## Crystals of space group Fm-3m: formation energy, transverse speed of sound and longitudinal speed of sound

Here we look at 11 crystals of space group Fm-3m. For each of them the table gives the formation energy, transverse speed of sound and longitudinal speed of sound, calculated with PBE in the unnamed plane-wave code.

| crystal | formation energy (eV/atom) | transverse speed of sound (km/s) | longitudinal speed of sound (km/s) |
|---|---|---|---|
| CaLaAl2O6 | −2.936 | 4.36 | 7.754 |
| CaLaFe2O6 | −2.191 | 3.88 | 6.993 |
| Ba2ZrNbO6 | −3.048 | 3.69 | 6.574 |
| KHf2TiO6 | −2.437 | 3.54 | 6.411 |
| Ba2NbRuO6 | −2.413 | 3.50 | 6.338 |
| KLaHf2O6 | −3.129 | 3.55 | 6.244 |
| Ba2TiPbO6 | −2.375 | 3.29 | 5.720 |
| MnFePd6 | −0.170 | 2.43 | 4.831 |
| Ta3Mo | −0.060 | 2.06 | 4.419 |
| Fe8CN | 0.040 | 1.79 | 4.031 |
| Tl2WCl6 | −0.934 | 0.99 | 1.958 |

There is a tendency in the table for the formation energy to be lower where the transverse speed of sound is higher. CaLaFe2O6 and KHf2TiO6 are one example that goes against this tendency. CaLaFe2O6 has the higher transverse speed of sound (3.88 km/s against 3.54 km/s), but its formation energy is higher: −2.191 eV/atom against −2.437 eV/atom. A further exception is CaLaAl2O6 compared with KLaHf2O6: its transverse speed of sound is higher (4.36 km/s against 3.55 km/s), yet its formation energy is higher (−2.936 eV/atom against −3.129 eV/atom).